Computed values of minimum direct gaps in crystals of space group C2/m

The workflow computed minimum direct gaps for 9 crystals of space group C2/m. It used revPBE as the method and GPAW 26.7.0 as the program. The results are collected in the following table. PBE was used for an earlier relaxation of the crystal structures. The mean atomic mass is not a calculated result. It follows directly from the chemical formula.

```
crystal,minimum direct gap (eV),mean atomic mass (u)
ZnPtSe2,0.991,105
Sb4Te5Se,0.183,120
Ba2TaBiO6,2.594,76
HgPtSe2,1.194,138
Ga2O3,2.067,37
Ti3SiO8,1.537,25
InCu7O4,0.651,52
MgSiO3,4.886,20
MgZrO3,4.235,33
```

Crystals with a higher mean atomic mass mostly have a smaller minimum direct gap. The tendency does not hold for every pair. For Ba2TaBiO6, the mean atomic mass is higher than for Ti3SiO8 (76 u and 25 u), but the minimum direct gap is larger (2.594 eV and 1.537 eV). The minimum direct gap is largest for MgSiO3 (4.886 eV) and smallest for Sb4Te5Se (0.183 eV). The mean minimum direct gap is 0.789 eV for the 3 crystals that contain selenium and 2.662 eV for all others.